# Log entry: elastic constant C33 and Debye temperature of crystals of space group P4/nmm

This entry collects elastic constant C33 and Debye temperature of 11 crystals of space group P4/nmm. We calculated everything with SevenNet-0, using SevenNet. For the mean atomic mass, the formula is all we need, so it isn't a result of the calculations.

```
crystal   C33 (GPa)  mean atomic mass (u)  elastic Debye temperature (K)
NbWC            395                    96                          363.1
YScN2           323                    40                          624.3
ScInN2          254                    47                          545.6
WO3             248                    58                          507.3
BaZnNF          134                    59                          235.7
NdHS            104                    59                          349.6
LuHS            104                    69                          310.9
PrAl2Ag2         84                    82                          180.2
InAuSn           61                   144                           89.9
InAuBi           60                   174                           92.1
LaPbO            57                   121                          157.7
```

- On the whole, crystals with a higher Debye temperature also have a higher elastic constant C33, though not every pair follows this.
- ScInN2 and NbWC don't fit this. The Debye temperature of ScInN2 is higher (545.6 K vs. 363.1 K), but its elastic constant C33 of 254 GPa is lower than the 395 GPa of NbWC.
- NbWC comes out with the highest elastic constant C33, 395 GPa. The lowest elastic constant C33 belongs to LaPbO, at 57 GPa.